Table of densities of states near the Fermi level for crystals that contain tantalum

The table lists the densities of states near the Fermi level of 9 crystals that contain tantalum, calculated with PBE in Quantum ESPRESSO. The mean atomic mass is not a calculated result but follows from the formula.

```
crystal             mean atomic mass (u)  DOS within 0.2 eV of the Fermi level (states/eV per atom)
TaWSi (Ima2)                      130.96                                                       0.73
TaNbW2 (P2/m)                     160.38                                                       0.73
Ta2Be (I4/mcm)                    123.64                                                       0.67
TaAlCoRu (P4mm)                    91.98                                                       0.56
Zr3Ta3Pb4 (Amm2)                  164.53                                                       0.55
HfTaIn2Si2 (P-3m1)                107.54                                                       0.48
TaNbN2 (C2/m)                      75.47                                                       0.35
BaTaS3 (P6_3/mmc)                  82.89                                                       0.26
TaSi3C4 (Cm)                       39.16                                                       0.22
```

Crystals with a higher density of states near the Fermi level mostly have a higher mean atomic mass as well. TaWSi goes against this: its density of states near the Fermi level is higher than that of Zr3Ta3Pb4 (0.73 states/eV per atom against 0.55 states/eV per atom), yet its mean atomic mass is lower (130.96 u against 164.53 u).